The table below lists longitudinal speed of sound, lattice parameter a and lattice parameter b for 10 crystals of space group P2/m, calculated with rigid-ion Morse in LAMMPS. The mean atomic mass is not a calculated result. It follows directly from the formula.

```
crystal    longitudinal speed of sound (km/s)  a (Å)  mean atomic mass (u)   b (Å)
TiSi3O8                                  10.6  4.327                  21.7  2.8285
Si3GeO8                                  10.4  4.303                  23.7  2.7877
SiGe3O8                                   9.4  4.381                  31.2  2.8546
Zr3GeO8                                   8.8  4.731                  39.5  3.1791
SiGe2SnO8                                 8.7  4.439                  35.0  2.9444
SiGeSn2O8                                 8.3  4.533                  38.8  3.0263
Mg4SiSnO8                                 7.8  5.016                  26.6  2.9932
SiSn3O8                                   7.7  4.597                  42.7  3.1129
GeSn3O8                                   7.6  4.664                  46.4  3.1070
Li2CoGeO4                                 6.8  5.072                  26.2  2.9211
```

In most cases, the crystal with the larger lattice parameter a has the lower longitudinal speed of sound. The tendency breaks for Zr3GeO8 and SiGeSn2O8. Although the lattice parameter a of Zr3GeO8 (4.731 Å) is larger than that of SiGeSn2O8 (4.533 Å), the longitudinal speed of sound of Zr3GeO8 (8.8 km/s) is higher than that of SiGeSn2O8 (8.3 km/s). Mg4SiSnO8 and GeSn3O8 are another exception: Mg4SiSnO8 has the larger lattice parameter a (5.016 Å against 4.664 Å), yet its longitudinal speed of sound is higher (7.8 km/s against 7.6 km/s).